### Table of minimum direct gaps for crystals that contain rubidium

The table lists the minimum direct gaps of 8 crystals that contain rubidium, as calculated with r2SCAN0 in VASP. The crystal structures had been relaxed with PBE before these calculations. The mean atomic mass column is obtained from the formula alone, not from the calculations.

| crystal | structure | minimum direct gap (eV) | mean atomic mass (u) |
|---|---|---|---|
| Rb5AgSe3 | P-62m | 2.62 | 86 |
| RbZn2AsS | I-4m2 | 1.76 | 65 |
| Rb2SnCl6 | Fm-3m | 4.84 | 56 |
| RbLiSO | P3m1 | 2.93 | 35 |
| Rb5AuSe3 | P-62m | 2.31 | 96 |
| Rb3Na2Br5 | I4/mmm | 6.05 | 70 |
| RbCdCl3 | cubic perovskite | 4.96 | 61 |
| RbMg2AsS | I-4m2 | 2.59 | 48 |

The largest minimum direct gap in the table is found for Rb3Na2Br5 (6.05 eV), the smallest for RbZn2AsS (1.76 eV). In this table, mean atomic mass and minimum direct gap do not appear to be related in any clear way. The 3 crystals that contain sulfur have a mean minimum direct gap of 2.43 eV, the others one of 4.16 eV.